# Data for crystals of space group R-3m that contain nitrogen: calculated densities of states near the Fermi level

This table collects calculated densities of states near the Fermi level for 15 crystals of space group R-3m that contain nitrogen. The method throughout is r2SCAN, and the program is VASP. The crystal structures were relaxed beforehand with LDA, a different method from the one used for the values here. The mean atomic mass needs no calculation of this kind, since it is fixed by the formula of each crystal.

| crystal | mean atomic mass (u) | DOS within 0.2 eV of the Fermi level (states/eV per atom) |
|---|---|---|
| Si2CN | 21 | 0.146 |
| Ti2CN | 30 | 0.300 |
| Ti3V2CN4 | 31 | 0.466 |
| ZrTi4N5 | 35 | 0.385 |
| NbAlN2 | 37 | 0.216 |
| Zr2Ti3N5 | 40 | 0.373 |
| NbCrN2 | 43 | 0.451 |
| Zr2Nb3N5 | 53 | 0.389 |
| ZrNb4N5 | 53 | 0.450 |
| Zr2Mo3N5 | 54 | 0.459 |
| NbRuN2 | 55 | 0.391 |
| Zr2Ru3N5 | 56 | 0.360 |
| TaNb4N5 | 62 | 0.437 |
| Hf2CN | 96 | 0.207 |
| Hf5CN4 | 96 | 0.265 |

The mean atomic mass does not follow the density of states near the Fermi level in any clear way across the crystals listed.